Computed mean nearest-neighbour distance, band gap and formation energy for crystals of space group P6_3mc that contain oxygen

You'll find 6 crystals of space group P6_3mc that contain oxygen listed below together with their mean nearest-neighbour distance, band gap and formation energy, each calculated with PBE+D3(BJ) using VASP.

\begin{tabular}{lrrr}
\hline
crystal & mean nearest-neighbour distance (Å) & band gap (eV) & formation energy (eV/atom) \\
\hline
PtO2 & 2.045 & 1.3 & -0.460 \\
NbSeO & 2.264 & 0.0 & -1.473 \\
SnO2 & 2.117 & 1.6 & -1.571 \\
SrPbO3 & 2.253 & 1.3 & -1.597 \\
SrSnO3 & 2.171 & 2.3 & -2.124 \\
SrGeO3 & 2.059 & 3.1 & -2.239 \\
\hline
\end{tabular}

In most cases a larger band gap goes with a lower formation energy, although there are exceptions. PtO2 has a larger band gap than NbSeO (1.3 eV against 0.0 eV), but its formation energy, -0.460 eV/atom, is higher than that of NbSeO, -1.473 eV/atom. Of all the crystals here, SrGeO3 has the largest band gap (3.1 eV) and NbSeO the smallest (0.0 eV).